### Densities of states near the Fermi level of crystals that contain nitrogen

We calculated the densities of states near the Fermi level of 13 crystals that contain nitrogen with LDA in SIESTA, and the results are listed below. The atomic positions and cell shapes were relaxed in advance, using PBEsol. The mean atomic mass is not a result of the calculations. It follows directly from the formula.

```
crystal    structure  DOS within 0.2 eV of the Fermi level (states/eV per atom)  mean atomic mass (u)
WN           WC type                                                       0.50                    99
Ta3Nb3CN2       P3m1                                                       0.38                    96
Cd3PdN         Pm-3m                                                       0.42                    92
PdCu3N         Pm-3m                                                       0.09                    62
GaIn2SbN4       P3m1                                                       0.23                    60
ZrMoN2         P-6m2                                                       0.27                    54
ZrNb3N4        P-6m2                                                       0.21                    53
Ni2BrN         P-4m2                                                       0.70                    53
HfTi2CN2        I4mm                                                       0.31                    52
HfTi3C3N         R3m                                                       0.18                    47
NbVN2          P-6m2                                                       0.17                    43
ZrTi4N5         C2/m                                                       0.40                    35
Ti3CN2         P-3m1                                                       0.36                    31
```

The density of states near the Fermi level ranges from 0.09 states/eV per atom for PdCu3N up to 0.70 states/eV per atom for Ni2BrN. Sorting by density of states near the Fermi level leaves the mean atomic mass scattered without a clear pattern.